Calculated net spin moment per atom and density of states near the Fermi level for crystals that contain oxygen

For 7 crystals that contain oxygen, net spin moment per atom and density of states near the Fermi level were computed using r2SCAN+SOC in VASP, and the results are collected below. The crystal structures were relaxed beforehand with r2SCAN. Mean atomic mass follows from the chemical formula alone and is given for comparison.

```
crystal    structure  mean atomic mass (u)  net moment per atom (μB)  DOS within 0.2 eV of the Fermi level (states/eV per atom)
Sr2VO4        I4/mmm                    41                       0.1                                                        0.3
VIrO4           Cmmm                    51                       0.1                                                        0.5
Sr2TaFeO6     P4/mmm                    51                       0.5                                                        0.1
MnO         wurtzite                    35                       2.5                                                        0.0
VO2           rutile                    28                       0.3                                                        0.5
CaNiO2        P4/mmm                    33                       0.1                                                        0.5
Ba2WMoO6       Fm-3m                    65                       0.2                                                        0.2
```

The net spin moment per atom mostly runs against the density of states near the Fermi level here, with some exceptions. Not every pair fits. VO2 has 0.5 states/eV per atom for the density of states near the Fermi level and Sr2VO4 has 0.3 states/eV per atom, but the net spin moment per atom of VO2 (0.3 μB) is larger than that of Sr2VO4 (0.1 μB).